## Calculated densities of states near the Fermi level for crystals that contain silicon

Here you will find calculated values of the densities of states near the Fermi level for 15 crystals that contain silicon. The calculations were done with r2SCAN in VASP. The crystal structures had been relaxed with PBEsol before these calculations were made. Unlike the other columns, the mean atomic mass was not calculated but taken from the formula of each crystal.

| crystal | structure | DOS within 0.2 eV of the Fermi level (states/eV per atom) | mean atomic mass (u) |
|---|---|---|---|
| W3Si | Pm-3n | 0.414 | 144.90 |
| La2HgSi2Pb | Imm2 | 0.344 | 123.63 |
| NiPdPt2Si4 | Pm | 0.242 | 83.45 |
| CoIrSi2 | P4/mmm | 0.659 | 76.83 |
| MoSiGe | C2/m | 0.091 | 65.55 |
| La2PdSi6 | Amm2 | 0.328 | 61.42 |
| TaVSi4 | Amm2 | 0.482 | 57.37 |
| SiGe5C2 | R3m | 0.092 | 51.91 |
| NbV3Si3Ge | Pm | 0.505 | 50.33 |
| Cr3Si | Pm-3n | 0.645 | 46.02 |
| Co2NiSi3 | P4/mmm | 0.616 | 43.47 |
| CoNiSi2 | Pmn2_1 | 0.314 | 43.45 |
| CaVSi | P4/nmm | 0.659 | 39.70 |
| Si3GeSnC3 | P3m1 | 0.157 | 38.95 |
| Si5Ge2C3 | I-4m2 | 0.192 | 32.17 |

There is no clear connection between the mean atomic mass and the density of states near the Fermi level among these crystals. The mean density of states near the Fermi level is 0.147 states/eV per atom for the 3 crystals that contain carbon and 0.442 states/eV per atom for all the others.